## Computed outward shift of the neighbours and maximum shift of a host atom of point defects in crystals that contain zinc

We report the outward shift of the neighbours and maximum shift of a host atom of 9 point defects in crystals that contain zinc. All values were obtained from PET-OMat-S calculations performed with UPET.

| crystal | crystal structure | defect | mean outward shift of neighbours (Å) | max. shift of a host atom (Å) |
|---|---|---|---|---|
| Zn3Cd3Se2S4 | P3m1 | Cd vacancy (site 3 of 3), cell of 35 atoms | −0.182 | 0.240 |
| Zn6Se5S | Cm | Zn vacancy (site 4 of 6), cell of 23 atoms | −0.069 | 0.123 |
| Zn2CdHgS4 | R3m | Cd vacancy, cell of 31 atoms | −0.110 | 0.139 |
| ZnCdSe2 | P-4m2 | Cd-on-Zn antisite, +3% biaxial strain in the (001) plane, cell of 32 atoms | 0.157 | 0.157 |
| MgZn2Hg3S6 | P3m1 | Zn-on-Hg antisite (site 3 of 3), cell of 36 atoms | −0.185 | 0.193 |
| La4Mg3Zn | Im-3m | Mg vacancy, cell of 31 atoms | −0.078 | 0.105 |
| ZnBeSe2 | P3m1 | Be-on-Zn antisite, cell of 36 atoms | −0.164 | 0.173 |
| Zn2TeSe | P3m1 | Zn vacancy (next to 4 Se), cell of 31 atoms | −0.047 | 0.135 |
| Zn3TeSeS | P3m1 | Zn vacancy (next to 4 Te), cell of 35 atoms | −0.244 | 0.260 |

The largest maximum shift of a host atom in the table, 0.260 Å, belongs to the Zn vacancy in Zn3TeSeS, and the smallest, 0.105 Å, to the Mg vacancy in La4Mg3Zn. A larger maximum shift of a host atom is, for the most part, accompanied by a smaller outward shift of the neighbours. This tendency is not without exceptions. Although the Cd-on-Zn antisite in ZnCdSe2 has the larger maximum shift of a host atom (0.157 Å against 0.105 Å for the Mg vacancy in La4Mg3Zn), its outward shift of the neighbours of 0.157 Å is larger than that of the Mg vacancy in La4Mg3Zn, −0.078 Å. For the 5 entries that contain sulfur, the mean maximum shift of a host atom amounts to 0.191 Å, as against 0.142 Å for the rest.